We calculate the net spin moment per atom and density of states near the Fermi level of 8 crystals that contain molybdenum with AM05, running SIESTA 5.4.2, and collect the results in this table. All structures use geometries that PBE relaxed beforehand. The calculations do not produce the mean atomic mass. We compute it from the formula.

| crystal | structure | net moment per atom (μB) | DOS within 0.2 eV of the Fermi level (states/eV per atom) | mean atomic mass (u) |
|---|---|---|---|---|
| V3MoO6 | R3 | 0.310 | 0.34 | 34 |
| TiMoN2 | P3m1 | 0.000 | 0.55 | 43 |
| CrMoCN | R3m | 0.316 | 0.41 | 43 |
| NbCrMo2N4 | P2/m | 0.000 | 0.55 | 49 |
| Na2MoBr3Cl3 | R3m | 0.222 | 0.60 | 54 |
| K2MoBr3Cl3 | R3m | 0.222 | 0.62 | 58 |
| TaMnMoP3 | R3 | 0.067 | 0.58 | 71 |
| Cs2MoBr3Cl3 | R3m | 0.222 | 0.74 | 79 |

Knowing the mean atomic mass of a crystal here tells little about its net spin moment per atom.